The table lists 11 crystals of space group R-3m that contain silver together with their densities of states near the Fermi level, as calculated with r2SCAN in VASP. For the geometry, we relied on structures relaxed earlier with PBEsol. Unlike the other columns, the mean atomic mass comes straight from the formula rather than from the calculations.

| crystal | mean atomic mass (u) | DOS within 0.2 eV of the Fermi level (states/eV per atom) |
|---|---|---|
| Zn4AgPd3 | 86.08 | 0.351 |
| Lu4Ag2AuPt | 163.46 | 0.519 |
| NiCu4Ag | 70.12 | 0.438 |
| Ni4CuAgSn2 | 80.45 | 0.493 |
| AlAg | 67.43 | 0.298 |
| Al3Ag | 47.20 | 0.335 |
| Lu4Ag2AuIr | 163.10 | 0.532 |
| Li4AlAgPt2 | 69.10 | 0.253 |
| CoCu4Ag | 70.16 | 0.338 |
| LuYAg6 | 113.89 | 0.531 |
| Co3Ag2 | 78.51 | 0.655 |

The density of states near the Fermi level ranges from 0.253 states/eV per atom for Li4AlAgPt2 up to 0.655 states/eV per atom for Co3Ag2. As a rough rule here, the higher the mean atomic mass, the higher the density of states near the Fermi level. Lu4Ag2AuPt and Co3Ag2 go against this. The mean atomic mass of Lu4Ag2AuPt is higher (163.46 u versus 78.51 u), but its density of states near the Fermi level, 0.519 states/eV per atom, is lower than the 0.655 states/eV per atom of Co3Ag2. Likewise, Li4AlAgPt2 has a higher mean atomic mass than Al3Ag (69.10 u and 47.20 u), while its density of states near the Fermi level is lower, with 0.253 states/eV per atom for Li4AlAgPt2 and 0.335 states/eV per atom for Al3Ag. NiCu4Ag and Li4AlAgPt2 have almost the same mean atomic mass (70.12 u and 69.10 u), but their density of states near the Fermi level differs clearly, 0.438 states/eV per atom against 0.253 states/eV per atom. The mean density of states near the Fermi level is 0.295 states/eV per atom among the 3 crystals that contain aluminium and 0.482 states/eV per atom among those that don't.